Below are the bulk modulus and volume per atom of 9 crystals of space group P4mm. None of these numbers are measured. They come from MACE-MPA-0+D3(BJ) calculations done in MACE 0.3.16.

| crystal | bulk modulus (GPa) | volume per atom (Å³) |
|---|---|---|
| TlSbO2 | 22 | 19.7 |
| Cu2ICl | 30 | 21.4 |
| MgPbO2 | 46 | 17.0 |
| MgSn5O6 | 51 | 17.9 |
| Cs3TaNb2O9 | 63 | 18.7 |
| Cu2Bi2SeSO2 | 92 | 16.4 |
| CaTi3Pb2O9 | 95 | 12.4 |
| Ba2TaGaN4 | 112 | 16.3 |
| BaSrZrSnO6 | 146 | 14.4 |

The highest bulk modulus in the table belongs to BaSrZrSnO6 (146 GPa), and the lowest to TlSbO2 (22 GPa). Crystals with a higher bulk modulus tend to have a smaller volume per atom, though this is a tendency rather than a strict rule. Cs3TaNb2O9 goes against this. Its bulk modulus is higher than that of MgPbO2 (63 GPa against 46 GPa), yet its volume per atom is larger (18.7 Å³ against 17.0 Å³). Keep in mind that these results say nothing about whether each crystal can be made. Some of them exist only on paper.